**Calculated net spin moment per atom and degree of spin polarisation near the Fermi level of crystals that contain molybdenum**

For 14 crystals that contain molybdenum, I ran LDA calculations in GPAW 26.7.0 and collected the net spin moment per atom and degree of spin polarisation near the Fermi level in the table below. These runs start from structures that had already been relaxed with rev-vdW-DF2. The mean atomic mass follows from the formula alone and was not computed.

```
crystal     structure  net moment per atom (μB)  mean atomic mass (u)  degree of spin polarisation (%)
WMoBi2Br2       P-6m2                     0.021                   143                              3.1
TiMoTe2S2       P-6m2                     0.024                    77                             10.9
ZrVMoS6          P3m1                     0.099                    48                             12.2
MoPF            P-6m2                     0.043                    49                             13.3
VMoSe2S2        P-6m2                     0.057                    61                             16.8
VMoTe2Se2        P3m1                     0.104                    93                             19.0
VMoTeSe3         P3m1                     0.102                    85                             26.9
VMoTe3Se         P3m1                     0.111                   101                             36.5
MoSbF           P-6m2                     0.331                    79                             44.4
MoPI            P-6m2                     0.313                    85                             49.8
MoBiF           P-6m2                     0.350                   108                             50.1
Mo2GePbTe6         R3                     0.391                   124                             56.4
LiAuMoCl6          R3                     0.222                    57                             99.8
MoSiSnO6           R3                     0.222                    38                             99.9
```

- WMoBi2Br2 sits at the low end with a degree of spin polarisation near the Fermi level of 3.1 %, and MoSiSnO6 at the high end with 99.9 %.
- There is a tendency for the degree of spin polarisation near the Fermi level to be higher where the net spin moment per atom is larger.
- An exception to this is MoBiF compared with MoSiSnO6. Its net spin moment per atom is larger (0.350 μB against 0.222 μB), and still its degree of spin polarisation near the Fermi level (50.1 %) is lower than that of MoSiSnO6 (99.9 %).
- The 3 crystals that contain sulfur have a mean degree of spin polarisation near the Fermi level of 13.3 %, against 45.4 % for the rest.